Surface energy, ionisation energy and band gap of films with (11-20) faces

The surface energy, ionisation energy and band gap tabulated here were calculated for 16 films with (11-20) faces. The calculations used PBE and were run in VASP.

| crystal | crystal structure | film | surface energy (J/m²) | ionisation energy (eV) | band gap (eV) |
|---|---|---|---|---|---|
| LiTaO3(11-20) | R-3 | 7.9 Å | 0.9 | 6.959 | 4.076 |
| Al2O3(11-20) | R-3 | 9.7 Å | 1.6 | 7.349 | 3.680 |
| LiAlO2(11-20) | R-3m | 9.8 Å | 2.0 | 5.795 | 3.499 |
| ScGaO3(11-20) | R3c | 10.5 Å | 1.3 | 6.794 | 2.657 |
| Ca3Se2S(11-20) | P-6m2 | 4.1 Å | 0.5 | 5.350 | 2.561 |
| AlIn2As2P(11-20) | P3m1 | 4.2 Å | 0.4 | 5.381 | 1.793 |
| Cd4HgS5(11-20) | R3m | 6.3 Å | 0.3 | 5.824 | 1.518 |
| Zn2Cd2Te3Se(11-20) | R3m | 8.9 Å | 0.2 | 5.364 | 1.417 |
| Al3In2Sb4As(11-20) | R3m | 4.4 Å | 0.3 | 5.097 | 1.383 |
| MgZnO2(11-20) | P-6m2 | 7.0 Å | 1.0 | 4.895 | 1.315 |
| InCuSeS(11-20) | P3m1 | 4.0 Å | 0.2 | 5.062 | 0.969 |
| YScAlN3(11-20) | P3m1 | 8.0 Å | 2.0 | 3.181 | 0.797 |
| Al2PN(11-20) | P3m1 | 12.2 Å | 0.1 | 4.939 | 0.769 |
| Y2ScInN4(11-20) | R-3m | 5.1 Å | 2.2 | 3.335 | 0.328 |
| InAlSb2(11-20) | R3m | 6.8 Å | 0.4 | 4.771 | 0.190 |
| SnPb4Se3S2(11-20) | R-3m | 6.5 Å | 0.5 | 4.089 | 0.161 |

Crystals with a higher ionisation energy tend, on the whole, to have a larger band gap as well. One departure from the trend involves InAlSb2(11-20) and YScAlN3(11-20). The ionisation energy is 4.771 eV for InAlSb2(11-20) and 3.181 eV for YScAlN3(11-20), whereas the band gap is 0.190 eV and 0.797 eV respectively, so the band gap of InAlSb2(11-20) is smaller despite its higher ionisation energy.

At 4.076 eV, the band gap of LiTaO3(11-20) exceeds that of every other entry, and at 0.161 eV, the band gap of SnPb4Se3S2(11-20) is below all the rest. Averaged over the 5 crystals that contain oxygen, the band gap is 3.045 eV. For the remaining crystals the average is 1.081 eV. LiAlO2(11-20) and Cd4HgS5(11-20) have almost the same ionisation energy (5.795 eV and 5.824 eV) but a clearly different band gap (3.499 eV and 1.518 eV).